Below are calculated values of band gaps for 7 crystals that contain hydrogen. The calculations used rVV10 in Quantum ESPRESSO. Before these calculations, each structure had been relaxed with PBEsol. The column of mean atomic mass comes from the formula, not from the calculations.

```
crystal         structure  mean atomic mass (u)  band gap (eV)
SrAuH3   cubic perovskite                    58            0.0
SrCuH3   cubic perovskite                    31            0.0
SrInH3   cubic perovskite                    41            0.0
Sr3ReH7          P6_3/mmc                    41            0.5
KSrH3    cubic perovskite                    26            1.8
LiSrH3   cubic perovskite                    20            2.0
Mg3ReH7          P6_3/mmc                    24            2.5
```

Crystals with a higher mean atomic mass mostly have a smaller band gap. The tendency has exceptions. Sr3ReH7 has a higher mean atomic mass than SrCuH3, at 41 u against 31 u. Yet its band gap is larger, at 0.5 eV against 0.0 eV.